Minimum direct gap, electron affinity and ionisation energy calculated for films with (11-20) faces

We report here the minimum direct gap, electron affinity and ionisation energy of 17 films with (11-20) faces, as calculated at the rev-vdW-DF2 level in VASP. Structural relaxation had been performed separately, using PBE, before the properties were calculated.

| crystal | crystal structure | film | minimum direct gap (eV) | electron affinity (eV) | ionisation energy (eV) |
|---|---|---|---|---|---|
| Zn2SeS(11-20) | R3m | 4.0 Å | 2.468 | 3.67 | 6.13 |
| Al5As4P(11-20) | R3m | 4.0 Å | 2.151 | 3.86 | 5.85 |
| SiGe4Sn(11-20) | P3m1 | 4.1 Å, H-capped | 1.971 | 3.43 | 5.11 |
| Cd3SeS2(11-20) | P3m1 | 4.3 Å | 1.905 | 4.16 | 6.07 |
| CdPbSeS(11-20) | R3m | 10.6 Å | 1.802 | 3.84 | 5.40 |
| SiGe2Sn(11-20) | R3m | 6.3 Å, H-capped | 1.396 | 3.76 | 4.88 |
| ZnCd2Te3(11-20) | P3m1 | 9.2 Å | 1.331 | 4.13 | 5.46 |
| ZnSiN2(11-20) | R-3m | 8.5 Å | 1.208 | 4.40 | 5.61 |
| Mg2GeSe3(11-20) | P-3m1 | 7.9 Å | 1.206 | 3.86 | 5.06 |
| AlIn2AsP2(11-20) | P3m1 | 10.4 Å | 1.144 | 4.33 | 5.43 |
| Cs6IClO2(11-20) | P-6m2 | 16.2 Å | 1.012 | 1.59 | 2.61 |
| CaHfPN(11-20) | R3m | 7.0 Å | 0.962 | 3.17 | 4.06 |
| CdGe2Te3(11-20) | – | 13 Å, Cd at the surface | 0.915 | 4.48 | 4.90 |
| GeTe(11-20) | – | 13 Å, Ge at the surface | 0.759 | 4.31 | 4.96 |
| Al4BiSbAs2(11-20) | R3m | 10.7 Å | 0.746 | 4.48 | 4.87 |
| TaGaC2(11-20) | R3m | 8.6 Å | 0.657 | 4.03 | 4.55 |
| CaCuP(11-20) | P6_3/mmc | 6.1 Å | 0.459 | 3.90 | 4.36 |

Crystals with a higher ionisation energy generally have a larger minimum direct gap as well. ZnSiN2(11-20) and SiGe4Sn(11-20) depart from this pattern: with 5.61 eV against 5.11 eV, ZnSiN2(11-20) has the higher ionisation energy, yet its minimum direct gap of 1.208 eV is smaller than the 1.971 eV found for SiGe4Sn(11-20). Another departure from the tendency concerns AlIn2AsP2(11-20) and SiGe2Sn(11-20), with ionisation energy values of 5.43 eV and 4.88 eV and minimum direct gap values of 1.144 eV and 1.396 eV, respectively, so that the higher ionisation energy is here accompanied by the smaller minimum direct gap.